### Results for crystals of space group R3m that contain sulfur: minimum direct gaps

In the table that follows, 16 crystals of space group R3m that contain sulfur are listed together with their minimum direct gaps. These values were not measured but calculated, with PBEsol in Quantum ESPRESSO. Unlike the other columns, the mean atomic mass was not calculated but taken from the chemical formula.

```
crystal     mean atomic mass (u)  minimum direct gap (eV)
CsS3Cl                        53                    1.724
Al4CdAs4S                     55                    1.427
CsS3Br                        62                    1.405
Mg5Te4S                       66                    1.797
AgSbS2                        73                    0.980
CsS3F                         50                    1.708
Be4CdSe2S3                    40                    2.039
Na2Li2SO                      18                    2.252
Li3SbTe3S                     70                    0.242
CsS3I                         71                    1.413
Mg4CdSe2S3                    46                    2.113
Zn5Te2SeS2                    73                    0.271
Ge7Se4S3                      66                    0.296
Pb4Te2SeS                    149                    1.192
Cd8Se5S3                      87                    0.490
Mg8Se5S3                      43                    2.536
```

- The values of the minimum direct gap spanned the range between Li3SbTe3S, with 0.242 eV, and Mg8Se5S3, with 2.536 eV.
- Where the minimum direct gap was larger, the mean atomic mass was mostly lower.
- An exception was found in Pb4Te2SeS and Li3SbTe3S. Although the minimum direct gap was larger for Pb4Te2SeS (1.192 eV) than for Li3SbTe3S (0.242 eV), the mean atomic mass of Pb4Te2SeS was higher: 149 u against 70 u.
- Crystals that contain magnesium, of which there were 3, had a mean minimum direct gap of 2.149 eV, compared with 1.188 eV for all others.